Formation energy and mean nearest-neighbour distance of crystals that contain tellurium

The following table gathers 16 crystals that contain tellurium, together with their formation energy and mean nearest-neighbour distance as calculated at the PBE level in GPAW 26.7.0.

| crystal | formation energy (eV/atom) | mean nearest-neighbour distance (Å) |
|---|---|---|
| BaPb3Te4 (Pm-3m) | −0.71 | 3.3540 |
| Pb2TeSe (P4/mmm) | −0.45 | 3.1977 |
| Ba2Te3 (I4_1md) | −1.37 | 3.1879 |
| SnPbTeSe (R3m) | −0.41 | 3.0901 |
| GaInTe2 (R-3m) | −0.26 | 3.0255 |
| Na6GeTe (P-6m2) | −0.34 | 2.9813 |
| GeSn2Te2Se (P3m1) | −0.25 | 2.9416 |
| CsInTeSe (Pmm2) | −0.68 | 2.9169 |
| ScNbTe3 (R-3) | −0.74 | 2.8546 |
| CdTe (P6_3/mmc) | −0.31 | 2.8360 |
| Mn5CdTe6 (C2/m) | −0.06 | 2.8257 |
| Ta3Te4 (C2/m) | −0.21 | 2.7852 |
| Cr5Te8 (P-3m1) | −0.21 | 2.7247 |
| Ge8Te3Se2S3 (C2/m) | −0.14 | 2.6938 |
| CoPd3Te2Se2 (P3m1) | −0.23 | 2.6522 |
| Ni5Te8 (C2/m) | −0.22 | 2.5982 |

There is a general tendency in the table for the formation energy to decrease as the mean nearest-neighbour distance increases. Contrary to this tendency, SnPbTeSe has a larger mean nearest-neighbour distance than ScNbTe3 (3.0901 Å against 2.8546 Å), while its formation energy is higher (−0.41 eV/atom against −0.74 eV/atom).

The mean nearest-neighbour distance is largest for BaPb3Te4, at 3.3540 Å, and smallest for Ni5Te8, at 2.5982 Å. In mean nearest-neighbour distance, ScNbTe3 and Mn5CdTe6 hardly differ (2.8546 Å against 2.8257 Å). In formation energy, however, they do: −0.74 eV/atom for ScNbTe3, −0.06 eV/atom for Mn5CdTe6.